Calculated net spin moments per atom for crystals that contain manganese

Using WC in Elk, we computed the net spin moments per atom of 10 crystals that contain manganese. The table summarizes these results. All structures had been relaxed with PBEsol before these calculations. We list the mean atomic mass for reference. It derives from the formula, not from the calculations.

| crystal | net moment per atom (μB) | mean atomic mass (u) |
|---|---|---|
| MnPt (CsCl type) | 2.2 | 125.0 |
| MnRu (CsCl type) | 1.5 | 78.0 |
| MnSe (NiAs type) | 0.0 | 67.0 |
| MnZn3 (Cu3Au type) | 0.6 | 62.8 |
| MnCo (CsCl type) | 2.0 | 56.9 |
| MnNi2Si (Heusler) | 0.9 | 50.1 |
| MnS (NiAs type) | 0.0 | 43.5 |
| MnAl (CsCl type) | 0.9 | 41.0 |
| MgMn (CsCl type) | 1.6 | 39.6 |
| MnAl2 (fluorite) | 0.9 | 36.3 |

Knowing the mean atomic mass of a crystal here does not indicate its net spin moment per atom in any clear way.